# Band gaps for a set of crystals of space group R3

The band gaps given here for 9 crystals of space group R3 came from HSE06 calculations run in VASP 6.6.1. All crystal structures came from an earlier relaxation with r2SCAN. Unlike the other columns, the mean atomic mass came directly from the formula of each crystal.

| crystal | mean atomic mass (u) | band gap (eV) |
|---|---|---|
| LiTa2AgSe6 | 95.05 | 1.2 |
| ScAl2GaSe6 | 64.25 | 1.6 |
| Co3PdSi3Ge | 55.01 | 0.0 |
| Li4Ta3NbO12 | 42.78 | 5.1 |
| Sc2AlBiO6 | 42.19 | 3.8 |
| ScAl2GaS6 | 36.10 | 2.5 |
| Ca2TiSnO6 | 34.27 | 4.9 |
| Li2ZrTeO6 | 32.87 | 4.8 |
| ScAl2GaO6 | 26.46 | 6.5 |

In most pairs of crystals, the one with the higher mean atomic mass had the smaller band gap. An example that did not follow was Li4Ta3NbO12 against ScAl2GaS6. The mean atomic mass was 42.78 u for Li4Ta3NbO12 and 36.10 u for ScAl2GaS6, yet the band gap of Li4Ta3NbO12 (5.1 eV) was larger than that of ScAl2GaS6 (2.5 eV).